Below are work function and density of states near the Fermi level of 9 films that contain sulfur. The values come from r2SCAN calculations run in VASP 6.6.1. These calculations start from structures relaxed with PBE.

```
crystal          crystal structure                    film  work function (eV)  DOS within 0.2 eV of the Fermi level (states/eV per atom)
NiS(10-10)               NiAs type                  14.9 Å                 5.5                                                       0.68
CuAsS(001)                    Pnma                   5.5 Å                 4.8                                                       0.30
NiSbS(001)                   P2_13                   8.9 Å                 4.7                                                       0.46
VNi2S2(10-11)                    –   8 Å, V at the surface                 3.8                                                       0.58
KNi2S2(101)                 I4/mmm                   3.7 Å                 4.3                                                       0.31
NbPS(001)                     Immm                  12.0 Å                 5.2                                                       0.29
Ni3S2(10-11)                     –  8 Å, Ni at the surface                 4.7                                                       0.58
TiS(11-20)                       –   8 Å, S at the surface                 3.7                                                       0.67
Ti5Se2S3(11-20)                  –  8 Å, Se at the surface                 3.9                                                       0.34
```

Density of states near the Fermi level ranges from 0.29 states/eV per atom for NbPS(001) to 0.68 states/eV per atom for NiS(10-10). Within these crystals, work function says little about density of states near the Fermi level.